Here I report calculated density of states near the Fermi level, distance to the site's neighbours and maximum atomic spin moment for 11 point defects in crystals that contain cobalt. All values come from PBEsol calculations carried out in the unnamed plane-wave code.

```
crystal	crystal structure	defect	DOS within 0.4 eV of the Fermi level (states/eV per atom)	mean distance to neighbours (Å)	max. spin moment of an atom (μB)
TiCo	CsCl type	Ni-doped, cell of 32 atoms	1.141	2.5500	0.8
CoPtO2	R-3m	Ni-doped, cell of 28 atoms	0.312	1.9258	0.9
Co6Ru	C2/m	8.33% Al	1.383	2.5271	1.5
Co4Cu3	P3m1	16.7% Ni	0.864	2.4709	1.7
Co	hcp	Pd-doped, cell of 36 atoms	0.951	2.5034	1.7
Co2Cu4Pt	R3m	25% Ag, −3.6% biaxial strain in the (0001) plane	0.745	2.6193	1.7
Al4CoCu2Ir	Cmm2	Fe-doped, cell of 32 atoms	0.244	2.6287	1.7
Co5Ir5Ru2	P3m1	25% Pt	1.152	2.6458	1.8
Co2B	I4/mcm	Mn-doped, cell of 24 atoms	1.031	2.4404	2.0
Fe4CoNi2Pt	P4/mmm	Ga-doped, cell of 32 atoms	0.899	2.6115	2.6
MnFe2Co4Ni5	Pmmm	25% Cu	1.011	2.4910	2.7
```

- Of all entries, Co5Ir5Ru2 with 25% Pt has the largest distance to the site's neighbours (2.6458 Å) and Ni-doped CoPtO2 the smallest (1.9258 Å).
- Within this table, the distance to the site's neighbours and the maximum atomic spin moment appear to be unrelated.
- A nearly identical distance to the site's neighbours (2.4709 Å for Co4Cu3 with 16.7% Ni, 2.4910 Å for MnFe2Co4Ni5 with 25% Cu) does not imply a similar maximum atomic spin moment: the values are 1.7 μB and 2.7 μB.